**Point defects in crystals that contain niobium: calculated distance to the site's neighbours and change in volume per atom**

The following table summarizes calculated distance to the site's neighbours and change in volume per atom for 9 point defects in crystals that contain niobium. The calculations employed SevenNet-l3i5+D3(BJ) as implemented in SevenNet.

| crystal | crystal structure | defect | mean distance to neighbours (Å) | change in volume (%) |
|---|---|---|---|---|
| NbCoSn | I-4m2 | Pt-doped, −1.5% biaxial strain in the (001) plane, cell of 24 atoms | 2.65 | 1.486 |
| Ba2ScNbO6 | Fm-3m | Ti-doped, cell of 40 atoms | 2.01 | -0.931 |
| KNbH3 | R-3m | Ti-doped, −1% biaxial strain in the (111) plane, cell of 35 atoms | 2.15 | 0.365 |
| TaNbO5 | Amm2 | Ru-doped, +2.4% biaxial strain in the (001) plane, cell of 28 atoms | 1.97 | -0.568 |
| Li2TaNbO6 | R3 | Ti-doped, cell of 40 atoms | 1.99 | -0.462 |
| K2TaNbO6 | P4/mmm | Mo-doped, cell of 40 atoms | 2.01 | -0.070 |
| Mg3Nb6O11 | P-3m1 | Ti-doped, cell of 40 atoms | 2.06 | -0.863 |
| ScNbO4 | P2/c | 12.5% V | 1.93 | -1.122 |
| Lu2TaNbO8 | P2 | P-doped, cell of 24 atoms | 2.37 | 11.677 |

In general, the change in volume per atom is larger where the distance to the site's neighbours is larger, although the relation is not strict. This tendency is not without exceptions. Although Ti-doped Ba2ScNbO6 has the larger distance to the site's neighbours (2.01 Å against 1.97 Å for Ru-doped TaNbO5), its change in volume per atom of -0.931 % is smaller than that of Ru-doped TaNbO5, -0.568 %. A comparable exception arises for Ti-doped Mg3Nb6O11 and Ti-doped Li2TaNbO6. The larger distance to the site's neighbours belongs to Ti-doped Mg3Nb6O11 (2.06 Å, compared with 1.99 Å for Ti-doped Li2TaNbO6), but the change in volume per atom of Ti-doped Mg3Nb6O11, -0.863 %, is smaller than that of Ti-doped Li2TaNbO6, -0.462 %. Among the crystals considered, P-doped Lu2TaNbO8 has the largest change in volume per atom (11.677 %), while ScNbO4 with 12.5% V has the smallest (-1.122 %).